### Calculated density of states near the Fermi level and Fermi velocity of crystals that contain arsenic

We calculated the density of states near the Fermi level and Fermi velocity of 8 crystals that contain arsenic with LDA. The calculations used FLEUR. The table gives the results. Structural relaxation was done separately, with PBE. The mean atomic mass is not a calculated result. It follows from the formula.

| crystal | structure | mean atomic mass (u) | DOS within 0.2 eV of the Fermi level (states/eV per atom) | mean Fermi velocity (×10⁵ m/s) |
|---|---|---|---|---|
| TiAs | zinc blende | 61.39 | 1.134 | 2.54 |
| InAs | rock salt | 94.87 | 0.613 | 8.28 |
| MoAs | NiAs type | 85.44 | 0.541 | 5.01 |
| BAs | rock salt | 42.87 | 0.397 | 12.21 |
| Sb2AsN | P-4m2 | 83.11 | 0.262 | 4.52 |
| AlSnAsSe | P4/mmm | 74.90 | 0.262 | 9.41 |
| AlPbAsSe | P4/mmm | 97.02 | 0.242 | 9.74 |
| TaNbAsP | Imm2 | 94.94 | 0.172 | 3.36 |

Here, knowing the Fermi velocity says little about the density of states near the Fermi level. For Fermi velocity, BAs stands at the top with 12.21 ×10⁵ m/s. TiAs stands at the bottom with 2.54 ×10⁵ m/s.